Density and lattice parameter a for a set of crystals of the ReO3 type

We report here the density and lattice parameter a of 16 crystals of the ReO3 type. Each value comes from a PET-OMat-S calculation run in UPET.

```
crystal,density (g/cm³),a (Å)
BH3,1.0,2.8088
AlF3,2.9,3.6387
OsO3,7.4,3.7723
ReO3,7.1,3.7906
Cu3N,6.1,3.8117
MoO3,4.3,3.8148
WO3,6.7,3.8573
FeF3,3.1,3.9048
TlH3,5.7,3.9306
TiF3,2.8,3.9522
InF3,3.9,4.1928
Cu3P,4.4,4.3591
WS3,4.5,4.6834
LaF3,3.2,4.6849
YCl3,2.2,5.2805
YBr3,3.1,5.5847
```

In this table, the density and the lattice parameter a show no clear relation to each other. The highest density in the table belongs to OsO3, at 7.4 g/cm³, and the lowest to BH3, at 1.0 g/cm³.